Table of band gaps for crystals that contain scandium

This table collects calculated values of band gaps for 14 crystals that contain scandium. The calculations used SCAN as implemented in GPAW. Before these calculations, the structures were relaxed with PBE. The column of mean atomic masses is taken from the formulas rather than computed.

| crystal | band gap (eV) | mean atomic mass (u) |
|---|---|---|
| ScSb (rock salt) | 0.000 | 83 |
| ScGe (Cmcm) | 0.000 | 59 |
| Sc2GaN3 (P-3m1) | 1.249 | 34 |
| YSc2N3 (Immm) | 0.452 | 37 |
| Sc2AlN3 (P-3m1) | 0.851 | 26 |
| ScAlN2 (I4_1/amd) | 1.447 | 25 |
| LuScO3 (P3m1) | 3.984 | 54 |
| ScSe (rock salt) | 0.000 | 62 |
| Sc2InN3 (P-3m1) | 1.473 | 41 |
| ScAlN2 (R-3m) | 1.272 | 25 |
| Cs3ScI6 (Fm-3m) | 2.862 | 121 |
| ScTaO4 (Cmmm) | 2.964 | 48 |
| Lu2ScTl9 (P-3m1) | 0.000 | 186 |
| ScAl2 (cubic Laves) | 0.000 | 33 |

In these data, the mean atomic mass and the band gap appear unrelated. The series Sc2AlN3 0.851 eV, Sc2GaN3 1.249 eV, Sc2InN3 1.473 eV replaces one element by its heavier homologues. Each replacement raises the band gap.